All values in the table are calculated results: the density, maximum zone-centre phonon frequency without LO shift and lattice parameter c of 6 crystals of space group I-4m2 that contain oxygen, obtained with PBE+D3(BJ) in VASP.

| crystal | density (g/cm³) | max. phonon at Γ, no LO shift (cm⁻¹) | c (Å) |
|---|---|---|---|
| Si2CO2 | 3.097 | 955 | 12.39 |
| Ge2CO2 | 5.168 | 775 | 12.41 |
| Ti2CO2 | 3.698 | 723 | 11.71 |
| Ti2SiO2 | 3.301 | 660 | 16.69 |
| Sn2CO2 | 6.418 | 630 | 11.84 |
| Pb2CO2 | 9.202 | 535 | 12.15 |

Most of the time, the crystals whose maximum zone-centre phonon frequency without LO shift is higher are the ones whose density is lower. This does not hold for Ge2CO2 and Ti2SiO2, though: the maximum zone-centre phonon frequency without LO shift of Ge2CO2 is higher (775 cm⁻¹ compared with 660 cm⁻¹), yet its density is higher than that of Ti2SiO2 (5.168 g/cm³ compared with 3.301 g/cm³).